Calculations with r2SCAN in the unnamed plane-wave code were carried out for 6 crystals of space group Im-3. The table lists the resulting maximum zone-centre phonon frequency without LO shift and volume per atom.

| crystal | max. phonon at Γ, no LO shift (cm⁻¹) | volume per atom (Å³) |
|---|---|---|
| CeRu4P12 | 423.77 | 15.405 |
| CoSb3 | 267.95 | 23.209 |
| FeSb3 | 267.80 | 24.096 |
| RhSb3 | 226.75 | 25.225 |
| NiSb3 | 218.78 | 24.226 |
| IrSb3 | 210.31 | 25.357 |

The upper end of the volume per atom range was 25.357 Å³, for IrSb3. The lower end was 15.405 Å³, for CeRu4P12. In most cases, the crystals with the larger volume per atom showed the lower maximum zone-centre phonon frequency without LO shift. RhSb3 and NiSb3 went against this trend. RhSb3 had the larger volume per atom of the two (25.225 Å³ against 24.226 Å³), yet its maximum zone-centre phonon frequency without LO shift was higher: 226.75 cm⁻¹ against 218.78 cm⁻¹. For CoSb3 23.209 Å³, RhSb3 25.225 Å³, IrSb3 25.357 Å³, with one element moving down its group, each step gave a higher volume per atom.